Table contents: density of states near the Fermi level and maximum shift of a host atom of 11 point defects in crystals that contain carbon, from GFN1-xTB calculations performed with tblite.

\begin{tabular}{lrrrr}
\hline
crystal & crystal structure & defect & DOS within 0.4 eV of the Fermi level (states/eV per atom) & max. shift of a host atom (Å) \\
\hline
Si2Ge3C3 & P3m1 & C vacancy (site 1 of 3), cell of 31 atoms & 0.170 & 0.25 \\
SiGe4C5 & Cm & C vacancy (site 2 of 5), cell of 29 atoms & 0.134 & 0.70 \\
NbSi3C4 & P3m1 & Si vacancy (site 3 of 3), cell of 31 atoms & 0.606 & 0.32 \\
Si2GeC & R3m & Ge-on-Si antisite (4-fold site), +0.5\% biaxial strain in the (0001) plane, cell of 28 atoms & 0.179 & 0.06 \\
Ge3C & P3m1 & H interstitial, cell of 37 atoms & 0.143 & 0.74 \\
Si4Ge3SnC2 & Cm & Si vacancy (site 3 of 4), cell of 29 atoms & 0.267 & 0.49 \\
SiGe4C & P3m1 & Si-on-C antisite, cell of 24 atoms & 0.263 & 0.40 \\
Si4Ge4SnC & Cm & Si-on-Ge antisite (site 2 of 4), cell of 30 atoms & 0.100 & 0.08 \\
TaSi3C4 & P3m1 & C vacancy (site 1 of 4), cell of 31 atoms & 0.247 & 0.31 \\
GeC & Imm2 & H interstitial, cell of 31 atoms & 0.225 & 0.21 \\
Si3Ge3SnC & P3m1 & C-on-Si antisite (site 1 of 3), cell of 32 atoms & 0.184 & 0.26 \\
\hline
\end{tabular}

Density of states near the Fermi level varies independently of maximum shift of a host atom across the listed crystals, as far as the table shows.